## Calculated defect formation energy and maximum shift of a host atom of point defects in crystals that contain nitrogen

The following table contains defect formation energy and maximum shift of a host atom for 8 point defects in crystals that contain nitrogen. The values were calculated with UPET at the PET-MAD-S 1.6 level.

```
crystal,crystal structure,defect,defect formation energy (eV),max. shift of a host atom (Å)
Ti2N,I4_1/amd,"Ti interstitial, cell of 31 atoms",4.463,1.057
CaN2,I4/mmm,"Ca vacancy, cell of 23 atoms",0.699,0.041
TiNbCN,C2/m,"Ti vacancy, cell of 31 atoms",4.518,0.143
Hf3Ti2N5,R-3m,"Hf vacancy (site 1 of 2), cell of 39 atoms",2.011,0.097
Ti2CN,R-3m,"N-on-C antisite, cell of 28 atoms",-1.807,0.020
HfMoN2,P-6m2,"Hf vacancy, cell of 31 atoms",2.224,0.270
GaInAsN,P3m1,"Cu interstitial, cell of 37 atoms",1.577,0.144
NbN,WC type,"B interstitial, cell of 37 atoms",3.848,0.117
```

Of all entries, the defect formation energy is highest for the Ti vacancy in TiNbCN (4.518 eV) and lowest for the N-on-C antisite in Ti2CN (-1.807 eV). Crystals with a higher defect formation energy tend to have a larger maximum shift of a host atom as well. An exception is formed by the Ti vacancy in TiNbCN and the Hf vacancy in HfMoN2: the defect formation energy of the Ti vacancy in TiNbCN (4.518 eV) is higher than that of the Hf vacancy in HfMoN2 (2.224 eV), yet its maximum shift of a host atom (0.143 Å) is smaller than that of the Hf vacancy in HfMoN2 (0.270 Å). Although the Ti interstitial in Ti2N and the Ti vacancy in TiNbCN have almost equal defect formation energies, 4.463 eV and 4.518 eV, their maximum shifts of a host atom are clearly different, at 1.057 Å and 0.143 Å. Only neutral defects are considered, and the energies are stated for exchange of atoms with the pure elements.